## Crystals that contain zirconium compared by basal-plane thermal expansion coefficient at 300 K and elastic constant C44

Here are 10 crystals that contain zirconium with their basal-plane thermal expansion coefficient at 300 K and elastic constant C44. The values come from PET-OMAD-S calculations run in UPET.

```
crystal           basal-plane thermal expansion coefficient at 300 K (×10⁻⁶/K)  C44 (GPa)
ZrTaN2 (P-3m1)                                                              14        178
ZrSiO (P4/nmm)                                                              11         96
ZrO2 (P4_2/nmc)                                                              9         41
ZrHfO4 (I4_1/a)                                                              8         35
ZrTiN2 (P-6m2)                                                               7        115
ZrHfN2 (P-6m2)                                                               6        140
ZrTaCN (P4/mmm)                                                              6         92
ZrHf2C3 (P-3m1)                                                              6        179
ZrCO4 (I4_1/amd)                                                             6        131
ZrHfC2 (P4/mmm)                                                              5        115
```

Of all the crystals listed, ZrTaN2 has the largest basal-plane thermal expansion coefficient at 300 K and ZrHfC2 the smallest basal-plane thermal expansion coefficient at 300 K: 14 ×10⁻⁶/K and 5 ×10⁻⁶/K, respectively. In this set, knowing the elastic constant C44 doesn't tell you much about the basal-plane thermal expansion coefficient at 300 K. ZrTaN2 and ZrHf2C3 have nearly the same elastic constant C44 (178 GPa and 179 GPa), but clearly different values of basal-plane thermal expansion coefficient at 300 K: 14 ×10⁻⁶/K and 6 ×10⁻⁶/K.